This table holds calculated mean nearest-neighbour distance and band gap for 12 crystals that contain arsenic, obtained with HSE06 in VASP 6.6.1. The mean atomic mass needed no calculation beyond the formula.

| crystal | structure | mean nearest-neighbour distance (Å) | band gap (eV) | mean atomic mass (u) |
|---|---|---|---|---|
| YAsO3 | R3m | 1.8728 | 5.58 | 42 |
| Al2BAs3 | Imm2 | 2.2147 | 1.44 | 48 |
| CdSiAsP | Cc | 2.3593 | 1.86 | 62 |
| Mg2Ge2SbAs2P | C2 | 2.4475 | 1.46 | 62 |
| SrSiAs2 | I-42d | 2.5430 | 1.45 | 66 |
| Cd2SiGeAs2P2 | P1 | 2.3707 | 1.58 | 67 |
| ZnGa4As4S | R3m | 2.4131 | 1.49 | 68 |
| GaInAsP | Ima2 | 2.4561 | 1.09 | 73 |
| CsZnAs | P-6m2 | 2.9234 | 1.05 | 91 |
| In2AgAsSe2 | I-4m2 | 2.6338 | 0.57 | 95 |
| Sr2AuAs | Heusler | 3.3076 | 0.80 | 112 |
| Bi2SbAs5Te6 | Pm | 2.7483 | 0.00 | 120 |

Crystals with a larger mean nearest-neighbour distance mostly had a higher mean atomic mass as well. One exception was Mg2Ge2SbAs2P: its mean nearest-neighbour distance was larger than that of Cd2SiGeAs2P2 (2.4475 Å against 2.3707 Å), yet its mean atomic mass was lower (62 u against 67 u). Calculations of this kind do not tell whether every crystal here can be made. Some of them exist only on paper.